The following table presents the surface energy and density of states near the Fermi level of 14 films with (001) faces, as calculated with PBE using VASP 6.6.1.

```
crystal        crystal structure    film  surface energy (J/m²)  DOS within 0.2 eV of the Fermi level (states/eV per atom)
CaAg(001)                   Cmcm   9.4 Å                   0.64                                                      0.584
Ni3Sn2(001)                 Pnma   4.1 Å                   1.08                                                      0.957
NiBi2(001)                  C2/m  16.4 Å                   0.25                                                      0.537
W2MoSi6(001)                C2/m  17.9 Å                   2.72                                                      0.353
FeB(001)                    Cmcm   5.9 Å                   3.04                                                      0.780
Ti2Pd3(001)                 Cmcm   6.9 Å                   1.49                                                      1.051
Ni2RuSi6(001)               Immm   5.8 Å                   1.57                                                      0.526
HfSi(001)                   Pnma  13.1 Å                   2.34                                                      0.606
Mo(001)                      bcc  15.8 Å                   3.23                                                      0.871
Al2Cu2Pt(001)               C2/m  17.8 Å                   1.43                                                      0.308
Al2Co(001)                  P2/m   6.3 Å                   1.65                                                      0.610
VB(001)                     Cmcm   8.9 Å                   3.87                                                      0.460
NiB(001)                    Cmcm   4.5 Å                   2.49                                                      0.354
BaSn(001)                   Cmcm   9.5 Å                   0.51                                                      0.935
```

The highest density of states near the Fermi level in the table belongs to Ti2Pd3(001), with 1.051 states/eV per atom. The lowest density of states near the Fermi level is that of Al2Cu2Pt(001), with 0.308 states/eV per atom. The values given here reveal no systematic dependence of the density of states near the Fermi level on the surface energy.